For 13 point defects in crystals that contain niobium we tabulate the change in volume per atom and distance to the site's neighbours. These are computed results, obtained with MACE-MPA-0 using MACE.

<table>
<tr><th>crystal</th><th>crystal structure</th><th>defect</th><th>change in volume (%)</th><th>mean distance to neighbours (Å)</th></tr>
<tr><td>Ta2NbGe6</td><td>C222</td><td>4.17% Si</td><td>-0.5</td><td>2.77</td></tr>
<tr><td>Nb3Al2Mo3</td><td>Pmm2</td><td>12.5% Ge</td><td>-0.2</td><td>2.85</td></tr>
<tr><td>LiNbO3</td><td>R-3</td><td>Ta-doped, cell of 40 atoms</td><td>-0.1</td><td>2.02</td></tr>
<tr><td>NbC</td><td>rock salt</td><td>B-doped, cell of 32 atoms</td><td>0.4</td><td>2.29</td></tr>
<tr><td>Ta3NbN4O4</td><td>Cm</td><td>12.5% C</td><td>0.5</td><td>1.99</td></tr>
<tr><td>HfTa2NbC4</td><td>Cmmm</td><td>12.5% Zr</td><td>0.9</td><td>2.32</td></tr>
<tr><td>NbMo2</td><td>CdI2 type</td><td>25% Sn, +2.4% biaxial strain in the (0001) plane</td><td>1.0</td><td>2.84</td></tr>
<tr><td>TaNb2BiO10</td><td>Amm2</td><td>Sn-doped, cell of 28 atoms</td><td>1.0</td><td>2.03</td></tr>
<tr><td>Nb4NiSi</td><td>P4/mcc</td><td>Pt-doped, cell of 24 atoms</td><td>1.5</td><td>2.68</td></tr>
<tr><td>Li16Nb2N8O</td><td>R-3</td><td>C-doped, cell of 27 atoms</td><td>1.6</td><td>2.16</td></tr>
<tr><td>ScNbSi2O8</td><td>I-4m2</td><td>Ga-doped, cell of 36 atoms</td><td>2.0</td><td>1.82</td></tr>
<tr><td>TaNbN</td><td>P31m</td><td>S-doped, cell of 27 atoms</td><td>2.7</td><td>2.35</td></tr>
<tr><td>TiTa2Nb3C6</td><td>Pm</td><td>8.33% Cl</td><td>4.0</td><td>2.48</td></tr>
</table>

The change in volume per atom ranges from -0.5 % for Ta2NbGe6 with 4.17% Si up to 4.0 % for TiTa2Nb3C6 with 8.33% Cl. Across the table, the distance to the site's neighbours does not follow the change in volume per atom in any clear way.